For 9 crystals that contain boron, this entry gives minimum direct gap and density as obtained from r2SCAN calculations in VASP. Being fixed by the formula, the mean atomic mass is listed for reference and was not calculated.

\begin{tabular}{lrrrr}
\hline
crystal & structure & minimum direct gap (eV) & mean atomic mass (u) & density (g/cm³) \\
\hline
GaB2As3 & P3m1 & 0.78 & 53 & 5.28 \\
GaB5As6 & Pmm2 & 0.70 & 48 & 5.28 \\
B4SbP3 & Amm2 & 0.73 & 32 & 4.06 \\
In5BN6 & R3 & 0.47 & 56 & 6.88 \\
B3BiAs2 & P3m1 & 0.79 & 65 & 6.77 \\
Al2B3As2P3 & Imm2 & 0.48 & 33 & 3.47 \\
AlB5N6 & P3m1 & 5.41 & 14 & 3.44 \\
AlB3P2N2 & P3m1 & 1.00 & 19 & 3.05 \\
Ca3BBr3N2 & R32 & 3.81 & 44 & 2.97 \\
\hline
\end{tabular}

AlB5N6 shows the largest minimum direct gap in the table (5.41 eV), while In5BN6 shows the smallest (0.47 eV). A higher density goes, on the whole, with a smaller minimum direct gap. B3BiAs2 runs against this tendency: its density of 6.77 g/cm³ is higher than that of Al2B3As2P3 (3.47 g/cm³), yet its minimum direct gap, 0.79 eV, is larger than the 0.48 eV of Al2B3As2P3. Close in density at 3.47 g/cm³ and 3.44 g/cm³, Al2B3As2P3 and AlB5N6 stand well apart in minimum direct gap, at 0.48 eV and 5.41 eV.

Whether each of these crystals can actually be made is not shown by such calculations. Some of them exist only on paper.